Table of band gap, electronic permittivity and birefringence for crystals that contain sulfur

Below you find the band gap, electronic permittivity and birefringence of 10 crystals that contain sulfur. None of these values were measured. They were calculated with LDA in VASP. The structures used here were not relaxed with the same method. They were relaxed beforehand with r2SCAN. The mean atomic mass was not computed by the program. It is simply worked out from the formula.

| crystal | structure | mean atomic mass (u) | band gap (eV) | electronic relative permittivity | birefringence, extraordinary less ordinary index |
|---|---|---|---|---|---|
| MgS | NiAs type | 28.2 | 3.22 | 5.553 | 0.0078 |
| Mg6SeS5 | P-62m | 32.1 | 3.02 | 5.741 | 0.0065 |
| LiYS2 | I-42d | 40.0 | 2.78 | 4.432 | 0.0535 |
| Mg6Se5S | P-62m | 47.7 | 2.32 | 6.556 | 0.0025 |
| Mg2AlAgS4 | I-42m | 39.0 | 2.20 | 4.994 | -0.0709 |
| CaMgAlAgS4 | I-4 | 40.9 | 2.01 | 4.924 | -0.1040 |
| ZnS | P6_3mc | 48.7 | 1.95 | 6.118 | 0.0111 |
| ZnS | zinc blende | 48.7 | 1.92 | 6.160 | 0.0000 |
| HfSiS4 | I4_1/amd | 55.8 | 1.56 | 8.756 | 0.2402 |
| AlAgS2 | P6_3/mmc | 49.7 | 1.55 | 7.322 | 0.2750 |

Now compare the mean atomic mass with the electronic permittivity. Crystals with a higher mean atomic mass mostly have a higher electronic permittivity as well. This is a tendency, not a strict rule. Not every crystal follows this trend. Compare LiYS2 with MgS. LiYS2 has the higher mean atomic mass of the two, 40.0 u against 28.2 u. Yet its electronic permittivity is lower, 4.432 against 5.553. CaMgAlAgS4 and Mg6SeS5 give a further exception. Look first at the mean atomic mass. CaMgAlAgS4 has 40.9 u, and Mg6SeS5 has 32.1 u. Now look at the electronic permittivity. CaMgAlAgS4 has 4.924, and Mg6SeS5 has 5.741. So the electronic permittivity of CaMgAlAgS4 is lower, even though its mean atomic mass is higher.